## The electron affinity, band gap and ionisation energy of films with (110) faces from calculation

I ran LDA calculations in GPAW 26.7.0 for 7 films with (110) faces, and the table gives their electron affinity, band gap and ionisation energy. I took the structures from an earlier relaxation with PBEsol.

| crystal | crystal structure | film | electron affinity (eV) | band gap (eV) | ionisation energy (eV) |
|---|---|---|---|---|---|
| SiGeO4(110) | I4_1md | 4.3 Å | 5.9 | 3.12 | 8.968 |
| ZnBeO2(110) | I-42d | 6.0 Å | 3.9 | 2.71 | 6.655 |
| ZnS(110) | zinc blende | 11.4 Å | 4.0 | 2.29 | 6.279 |
| Zn2SeS(110) | – | 8 Å, S at the surface | 4.2 | 1.86 | 6.093 |
| CdSe(110) | zinc blende | 4.3 Å | 4.2 | 1.76 | 5.916 |
| InAlN2(110) | I-42d | 10.0 Å | 4.6 | 1.01 | 5.650 |
| InP(110) | zinc blende | 8.3 Å | 4.1 | 1.28 | 5.353 |

The ionisation energy and the band gap tend to move together in this set: crystals with a higher ionisation energy usually have a larger band gap. Against this trend, InAlN2(110) has a band gap of 1.01 eV, which is smaller than the 1.28 eV of InP(110), although its ionisation energy of 5.650 eV is higher than the 5.353 eV of InP(110). At the top of the band gap range is SiGeO4(110) with 3.12 eV, and at the bottom is InAlN2(110) with 1.01 eV.